The density and volume per atom of crystals of four elements

In the table below are the density and volume per atom of 14 crystals of four elements. These values were not taken from elsewhere but calculated by us with PBE in GPAW. No calculation stands behind the mean atomic mass, which we obtained from the formula of each crystal.

| crystal | structure | density (g/cm³) | volume per atom (Å³) | mean atomic mass (u) |
|---|---|---|---|---|
| SrCa2MgGe2 | Pmn2_1 | 3.2 | 29.3 | 56 |
| Al4Bi2SbP | P3m1 | 4.9 | 29.0 | 85 |
| AlGaBiAs | R3m | 5.5 | 28.5 | 95 |
| AlIn3As3P | Pm | 4.8 | 27.0 | 78 |
| GaIn2AsP2 | P3m1 | 4.7 | 25.5 | 73 |
| Al2Tl2SO3 | R-3m | 5.6 | 20.3 | 68 |
| GaBSbAs | P3m1 | 5.7 | 20.2 | 69 |
| Nb4ZnPbC2 | P-6m2 | 8.9 | 15.6 | 84 |
| V2Pd2Si3Ge | Pm | 6.5 | 15.0 | 59 |
| Ti2VMoSi4 | Pmm2 | 5.1 | 14.5 | 44 |
| Ba2MgIrO6 | Fm-3m | 7.2 | 13.6 | 59 |
| Ba2VMoO6 | P4/mmm | 6.6 | 13.1 | 52 |
| ZrHfGe2O8 | P422 | 7.1 | 10.5 | 45 |
| TiNb2MoN4 | P-3m1 | 7.7 | 10.4 | 48 |

Of all the entries, Nb4ZnPbC2 shows the highest density, namely 8.9 g/cm³, and SrCa2MgGe2 the lowest, namely 3.2 g/cm³. The table suggests that a higher density goes, more often than not, with a smaller volume per atom. This tendency does not hold everywhere. Nb4ZnPbC2 has a higher density than Ba2VMoO6 (8.9 g/cm³ against 6.6 g/cm³), yet its volume per atom of 15.6 Å³ is larger than the 13.1 Å³ of Ba2VMoO6. That Nb4ZnPbC2 is denser than Ba2VMoO6 even though each of its atoms occupies more volume follows from the mean atomic mass, 84 u for Nb4ZnPbC2 against 52 u for Ba2VMoO6. With density given by mass over volume per atom, the heavier atoms of Nb4ZnPbC2 settle the comparison. Likewise, GaBSbAs does not follow the pattern when set beside Ti2VMoSi4. Its density is higher (5.7 g/cm³ compared with 5.1 g/cm³), while its volume per atom is larger (20.2 Å³ compared with 14.5 Å³). Density is the mean atomic mass divided by the volume per atom, so GaBSbAs can take up more room per atom than Ti2VMoSi4 and still be denser, as long as its atoms are heavy enough. This is the case here, with a mean atomic mass of 69 u for GaBSbAs compared with 44 u for Ti2VMoSi4. Volumes calculated with PBE tend to be a little larger than measured ones, which makes the resulting densities slightly too low.